# A survey of crystals that contain tellurium: computed density, volume per atom and formation energy

Gathered in the table are 11 crystals that contain tellurium, together with their density, volume per atom and formation energy as calculated with SIESTA using AM05. Mean atomic masses are included for reference and follow from the formulas rather than from any calculation.

| crystal | structure | density (g/cm³) | volume per atom (Å³) | mean atomic mass (u) | formation energy (eV/atom) |
|---|---|---|---|---|---|
| Zn4Te2SeS | C2/m | 6.64 | 19.6 | 78 | -0.283 |
| SnAs2Te2S2 | I-4m2 | 5.61 | 24.9 | 84 | 0.080 |
| Al3GaTe2Se2 | C2 | 4.68 | 25.0 | 70 | -0.207 |
| Bi2P2Te2S | P2/m | 6.99 | 26.0 | 110 | 0.114 |
| Al3GaTe4 | I-42m | 5.14 | 26.7 | 83 | -0.078 |
| ZnTe | P6_3mc | 5.69 | 28.1 | 96 | -0.278 |
| ZnPbTe2 | R-3m | 7.74 | 28.3 | 132 | -0.219 |
| CdCu2SnTe4 | I-42m | 5.93 | 30.4 | 109 | -0.084 |
| Mg3ZnTe3Se | R3m | 4.07 | 30.6 | 75 | -0.752 |
| KInTe2 | I4/mcm | 4.86 | 34.9 | 102 | -0.735 |
| CdTe | wurtzite | 5.66 | 35.2 | 120 | -0.355 |

Mg3ZnTe3Se has the lowest density in the table, 4.07 g/cm³, whereas that of ZnPbTe2, 7.74 g/cm³, is the highest. The data suggest that the mean atomic mass is generally higher in crystals whose density is higher. One pair that goes against it is Zn4Te2SeS and KInTe2. Although Zn4Te2SeS has the higher density, 6.64 g/cm³ compared with 4.86 g/cm³, its mean atomic mass of 78 u is lower than the 102 u of KInTe2. The lower density of KInTe2 compared with Zn4Te2SeS, despite its heavier atoms, follows from the space those atoms occupy, which amounts to 34.9 Å³ per atom against 19.6 Å³. With almost matching densities of 5.61 g/cm³ and 5.66 g/cm³, SnAs2Te2S2 and CdTe nonetheless differ distinctly in mean atomic mass (84 u versus 120 u).

These calculations leave open whether each of the crystals can be made, and several of them have so far existed only on paper.